Using RPBE+D3 in VASP, we calculated the volume per atom and density of 9 crystals of three elements, and the results are listed below. Unlike the other columns, the mean atomic mass comes straight from the formula rather than from the calculations.

<table>
<tr><th>crystal</th><th>mean atomic mass (u)</th><th>volume per atom (Å³)</th><th>density (g/cm³)</th></tr>
<tr><td>Mg3ZnO4 (Pm-3m)</td><td>25</td><td>9.75</td><td>4.3</td></tr>
<tr><td>AlInO3 (R3)</td><td>38</td><td>11.15</td><td>5.7</td></tr>
<tr><td>GaAlP2 (R3m)</td><td>40</td><td>20.58</td><td>3.2</td></tr>
<tr><td>ZnGeN2 (P-6m2)</td><td>42</td><td>13.02</td><td>5.3</td></tr>
<tr><td>BaSnO3 (cubic perovskite)</td><td>61</td><td>14.82</td><td>6.8</td></tr>
<tr><td>MgCu4Sn (F-43m)</td><td>66</td><td>14.47</td><td>7.6</td></tr>
<tr><td>In2SbP (P3m1)</td><td>96</td><td>31.00</td><td>5.1</td></tr>
<tr><td>In2TeSe (R3m)</td><td>109</td><td>33.88</td><td>5.3</td></tr>
<tr><td>InAuSb2 (R3m)</td><td>139</td><td>32.04</td><td>7.2</td></tr>
</table>

On the whole, mean atomic mass and volume per atom go together here: where the mean atomic mass is higher, the volume per atom is usually larger too. Counterexample: MgCu4Sn, mean atomic mass 66 u, volume per atom 14.47 Å³, against GaAlP2, mean atomic mass 40 u, volume per atom 20.58 Å³. The mean atomic mass is higher for MgCu4Sn, the volume per atom smaller. A mean volume per atom of 27.02 Å³ applies to the 4 crystals that contain indium, against 14.53 Å³ for all other entries.